The table covers 16 films with (11-20) faces. Its columns give the surface energy and mean nearest-neighbour distance, computed with PET-MAD-S 1.6 in UPET.

```
crystal,crystal structure,film,surface energy (J/m²),mean nearest-neighbour distance (Å)
Ge3C(11-20),P3m1,9.1 Å,0.527,2.0884
CuAuSn2(11-20),P-3m1,4.2 Å,0.763,2.5995
Cd3Hg2Se2S3(11-20),R3m,8.6 Å,0.314,2.5128
Mg2Zn3S5(11-20),R3m,7.7 Å,0.554,2.3085
W2SiC(11-20),P-6m2,8.9 Å,3.088,2.2270
GePb2C(11-20),R3m,6.2 Å,-0.165,2.1730
RuMo(11-20),WC type,9.6 Å,2.828,2.6181
Al2CS(11-20),R-3m,8.0 Å,1.755,2.0985
Sr2N(11-20),R-3m,9.6 Å,0.643,2.4154
Zn3Cd2SeS4(11-20),R3m,7.9 Å,0.424,2.3543
K2Be2AsP(11-20),P-6m2,3.8 Å,0.528,2.3964
GeSn4C3(11-20),R3m,7.5 Å,1.098,2.1938
TaInS2(11-20),P-6m2,5.0 Å,1.125,2.5128
SnPbTeSe(11-20),R3m,6.7 Å,0.445,2.8013
MgCd2Te2Se(11-20),P3m1,6.8 Å,0.348,2.6757
MgZrSb2(11-20),R-3m,8.1 Å,0.797,2.8540
```

These crystals show no clear relation between surface energy and mean nearest-neighbour distance. Of all the crystals here, MgZrSb2(11-20) has the largest mean nearest-neighbour distance: 2.8540 Å. At the other end sits Ge3C(11-20), with 2.0884 Å.